Calculations with SCAN in GPAW 26.7.0 supply the density of states near the Fermi level, Fermi velocity and mean nearest-neighbour distance of the 7 crystals that contain lithium gathered in the following table. As for the mean atomic mass, it follows from the formula and involves no calculation.

| crystal | mean atomic mass (u) | DOS within 0.2 eV of the Fermi level (states/eV per atom) | mean Fermi velocity (×10⁵ m/s) | mean nearest-neighbour distance (Å) |
|---|---|---|---|---|
| LiLu2Pt (Heusler) | 138 | 0.7 | 3.26 | 2.936 |
| NaLi3 (Fm-3m) | 11 | 0.4 | 8.86 | 3.195 |
| Li3Zn (Fm-3m) | 22 | 0.4 | 7.74 | 2.763 |
| Li3Pb (Fm-3m) | 57 | 0.3 | 8.68 | 2.879 |
| Li2PdSb (F-43m) | 61 | 0.3 | 8.53 | 2.725 |
| LiZn2Pt (Heusler) | 83 | 0.3 | 10.68 | 2.589 |
| LiGa2Ni (Heusler) | 51 | 0.2 | 10.49 | 2.519 |

Across the table, the Fermi velocity is highest for LiZn2Pt (10.68 ×10⁵ m/s) and lowest for LiLu2Pt (3.26 ×10⁵ m/s). As a rule, the density of states near the Fermi level tends to be lower where the Fermi velocity is higher. One exception is NaLi3: its Fermi velocity is higher than that of Li2PdSb (8.86 ×10⁵ m/s against 8.53 ×10⁵ m/s), yet its density of states near the Fermi level, 0.4 states/eV per atom, is higher than that of Li2PdSb, 0.3 states/eV per atom.